The table listed the density of states near the Fermi level and Fermi velocity of 10 crystals that contain nickel, calculated with PBE in FLEUR MaX-R8.1. Structural relaxation had been carried out earlier with a different method, PBEsol. The mean atomic mass came from the formula alone and needed no calculation.

```
crystal	structure	mean atomic mass (u)	DOS within 0.2 eV of the Fermi level (states/eV per atom)	mean Fermi velocity (×10⁵ m/s)
GaNi	CsCl type	64	0.426	7.321
MnAlCoNi	P4mm	50	0.482	3.712
NiCu3	R-3m	62	0.511	5.476
FeCoNiPt	Pmmm	92	0.674	3.512
MnGaNi2	Heusler	61	0.674	4.173
ZnNi2C	Heusler	49	0.770	3.089
NbCoNiRu	Pmmm	78	0.851	3.141
CoNiS2	P-3m1	45	0.852	3.087
Co2NiPt	P3m1	93	0.856	3.622
NiIr	R-3m	125	1.508	3.506
```

GaNi showed the highest Fermi velocity in the table (7.321 ×10⁵ m/s), while the lowest Fermi velocity, 3.087 ×10⁵ m/s, was found for CoNiS2. Crystals with a higher density of states near the Fermi level tended to have a lower Fermi velocity. Compared with ZnNi2C, Co2NiPt had a higher density of states near the Fermi level, 0.856 states/eV per atom against 0.770 states/eV per atom, but a higher Fermi velocity, 3.622 ×10⁵ m/s against 3.089 ×10⁵ m/s, contrary to the tendency. Averaged over the 5 crystals that contain cobalt, the Fermi velocity was 3.415 ×10⁵ m/s, and over the rest 4.713 ×10⁵ m/s.